### Calculated electron affinity and band gap of films with (100) faces

Listed below are 12 films with (100) faces together with their electron affinity and band gap. Each value is the result of a PBE calculation performed in Quantum ESPRESSO.

| crystal | crystal structure | film | electron affinity (eV) | band gap (eV) |
|---|---|---|---|---|
| GaIn2N3(100) | I-4m2 | 3.4 Å | 4.32 | 0.89 |
| Cd5TeSe4(100) | I-4m2 | 8.9 Å | 4.33 | 1.18 |
| Cs2PdI2F4(100) | C2/m | 8.8 Å | 4.95 | 1.21 |
| Zr3S2O4(100) | – | 7 Å, S at the surface | 5.21 | 1.40 |
| ZnCd2Te3(100) | I-4m2 | 6.8 Å | 3.74 | 1.48 |
| ZrSO(100) | P4/nmm | 9.0 Å | 4.34 | 1.60 |
| SrSnO3(100) | Pnma | 5.8 Å | 3.40 | 1.73 |
| ZrTiO4(100) | C2/m | 5.1 Å | 3.63 | 2.30 |
| Mg5ZnO6(100) | C2/m | 6.4 Å | 2.14 | 2.96 |
| ZrO2(100) | P4_2/mnm | 7.4 Å | 3.91 | 3.51 |
| CaZrO3(100) | Pnma | 8.7 Å | 2.30 | 3.71 |
| SrBr2(100) | Pnma | 5.8 Å | 2.36 | 4.55 |

Crystals with a larger electron affinity tend to have a smaller band gap, although the relation is not strict. The tendency does not hold for Zr3S2O4(100) and GaIn2N3(100): with 5.21 eV the electron affinity of Zr3S2O4(100) is larger than the 4.32 eV of GaIn2N3(100), while the band gap of Zr3S2O4(100), 1.40 eV, is larger than that of GaIn2N3(100), 0.89 eV. No crystal in the table exceeds the band gap of SrBr2(100), which is 4.55 eV, and none falls below that of GaIn2N3(100), which is 0.89 eV.